## Table of band gap, Young's modulus and mean nearest-neighbour distance for crystals that contain zirconium

The table lists band gap, Young's modulus and mean nearest-neighbour distance for 6 crystals that contain zirconium, calculated with PBE+D3(BJ) in VASP 6.6.1. Mean atomic mass: obtained from the formula, not computed. With PBE+D3(BJ), calculated band gaps tend to be smaller than the measured values.

```
crystal    structure  mean atomic mass (u)  band gap (eV)  Young's modulus (GPa)  mean nearest-neighbour distance (Å)
ZrO2       CdI2 type                 41.07           3.94                     97                                 2.12
ZrSeS           P2/m                 67.42           0.19                     65                                 2.60
ZrTiSe4        P-3m1                 75.83           0.00                     69                                 2.62
ZrHf2SeS5         Cm                 76.39           0.68                     67                                 2.55
ZrSiTe        P4/nmm                 82.30           0.00                    145                                 2.77
ZrSnTe4        P-3m1                120.06           0.00                     37                                 2.92
```

Where the mean nearest-neighbour distance is larger, the band gap is mostly smaller.